# Distance to the site's neighbours, change in volume per atom and density of states near the Fermi level in a set of point defects in crystals that contain tungsten

To get a feel for how such data can be read, we start from a table of 18 point defects in crystals that contain tungsten. Their distance to the site's neighbours, change in volume per atom and density of states near the Fermi level were calculated with PBE in VASP.

| crystal | crystal structure | defect | mean distance to neighbours (Å) | change in volume (%) | DOS within 0.4 eV of the Fermi level (states/eV per atom) |
|---|---|---|---|---|---|
| ZrWS4 | Pc | 12.5% Sb | 3.05 | 6.77 | 0.52 |
| Ir3WO8 | Cmmm | P-doped, cell of 24 atoms | 2.12 | 4.03 | 0.40 |
| WMoN2 | P3m1 | 25% B | 2.23 | 2.69 | 0.34 |
| WMo3N4 | P-3m1 | Sb-doped, cell of 32 atoms | 2.41 | 2.58 | 0.41 |
| WSiC2 | P6_3mc | 12.5% Ga | 2.08 | 1.53 | 0.38 |
| TiWCN | P3m1 | 11.1% Zr | 2.27 | 1.37 | 0.32 |
| TiAl6W | P4/mmm | Sc-doped, cell of 32 atoms | 2.84 | 1.29 | 0.36 |
| Ta2W3N5 | P-6m2 | 20% C | 2.22 | 1.18 | 0.40 |
| VW | Cmmm | 12.5% Ti | 2.72 | 1.10 | 0.96 |
| NbW3B4 | Amm2 | N-doped, cell of 24 atoms | 2.03 | 1.09 | 0.37 |
| Nb2W3Mo2 | Fmm2 | 25% Ta | 2.78 | 0.91 | 0.60 |
| W5Mo | Cmmm | 10% Ta | 2.78 | 0.88 | 0.46 |
| Ta3WN4 | P-6m2 | 6.25% O | 2.29 | 0.74 | 0.26 |
| W3MoN4 | Cm | B-doped, cell of 24 atoms | 2.21 | 0.57 | 0.49 |
| Ta3WSi2 | C2 | 12.5% As | 2.65 | 0.57 | 0.64 |
| TiWSi2 | P-6m2 | 5.56% Ga | 2.80 | 0.28 | 0.53 |
| WSiGe2O8 | Immm | 6.25% N | 1.89 | -0.06 | 0.21 |
| Nb3W | Fm-3m | Mo-doped, cell of 32 atoms | 2.82 | -0.06 | 1.04 |

Two crystals can be alike in one property and quite different in another. ZrWS4 with 12.5% Sb and TiWSi2 with 5.56% Ga have nearly the same density of states near the Fermi level, 0.52 states/eV per atom and 0.53 states/eV per atom, but their change in volume per atom differs clearly, at 6.77 % and 0.28 %. Knowing the density of states near the Fermi level of a crystal in this table does not tell us much about its change in volume per atom, since the two show no clear relation here.